Crystals of space group P2 and their calculated formation energy, volume per atom and density

The entries in the table are the formation energy, volume per atom and density of 11 crystals of space group P2, computed with PBEsol in the unnamed code. The column with the mean atomic mass is taken from the formula of each crystal rather than computed.

| crystal | mean atomic mass (u) | formation energy (eV/atom) | volume per atom (Å³) | density (g/cm³) |
|---|---|---|---|---|
| SiCO4 | 17.3 | -1.87 | 9.55 | 3.02 |
| Na6WSiO8 | 29.9 | -2.06 | 11.72 | 4.23 |
| Na6WGeO8 | 32.7 | -1.89 | 11.77 | 4.61 |
| Na6WSnO8 | 35.5 | -1.89 | 12.26 | 4.81 |
| Na6WPbO8 | 41.1 | -1.74 | 12.62 | 5.40 |
| ZrHfTiGeO8 | 43.2 | -2.91 | 12.48 | 5.75 |
| Ge7SnSb4 | 92.8 | 0.16 | 22.34 | 6.90 |
| HfMn3Fe3Si6 | 52.3 | -0.58 | 12.14 | 7.15 |
| TaNbTe4Se4 | 110.0 | -0.44 | 25.33 | 7.21 |
| Sn2Sb | 119.7 | 0.01 | 27.31 | 7.28 |
| Pb6TeSe3S2 | 139.3 | -0.50 | 28.37 | 8.16 |

The highest formation energy in the table belongs to Ge7SnSb4 (0.16 eV/atom), the lowest to ZrHfTiGeO8 (-2.91 eV/atom). Crystals with a higher mean atomic mass tend to have a higher formation energy as well, although the trend is not without exceptions. ZrHfTiGeO8 and SiCO4 show that the rule can fail. The mean atomic mass is higher for ZrHfTiGeO8 (43.2 u) than for SiCO4 (17.3 u), whereas the formation energy is lower for ZrHfTiGeO8 (-2.91 eV/atom) than for SiCO4 (-1.87 eV/atom). The mean formation energy is -2.06 eV/atom for the 6 crystals that contain oxygen and -0.27 eV/atom for all other crystals in the table.